For 8 crystals that contain antimony, the table gives the density and mean nearest-neighbour distance as calculated with PBEsol in the unnamed code. The mean atomic mass is not computed but derived from the chemical formula.

| crystal | structure | density (g/cm³) | mean nearest-neighbour distance (Å) | mean atomic mass (u) |
|---|---|---|---|---|
| GaIn6Sb7 | R3 | 5.7 | 2.760 | 115.1 |
| GeSb2Te4 | I-4m2 | 6.4 | 2.967 | 118.1 |
| EuZn2Sb2 | P-3m1 | 6.9 | 2.783 | 105.2 |
| LiYRhSb | F-43m | 7.5 | 2.841 | 80.1 |
| Ga2BiSb | P-4m2 | 6.5 | 2.680 | 117.5 |
| Ga4Sb3As | Cm | 5.5 | 2.554 | 89.9 |
| ZnSiSbAs | I2_12_12_1 | 5.0 | 2.459 | 72.5 |
| Ga2In2Sb3As | R3m | 5.6 | 2.653 | 101.2 |

- A larger mean nearest-neighbour distance mostly goes with a higher density.
- Compared with EuZn2Sb2, GeSb2Te4 has the larger mean nearest-neighbour distance (2.967 Å against 2.783 Å), yet its density is lower, at 6.4 g/cm³ against 6.9 g/cm³.
- Crystals that contain arsenic (3 in the table) average 5.4 g/cm³ in density, the others 6.6 g/cm³.
- LiYRhSb has the highest density in the table (7.5 g/cm³), and ZnSiSbAs has the lowest density (5.0 g/cm³).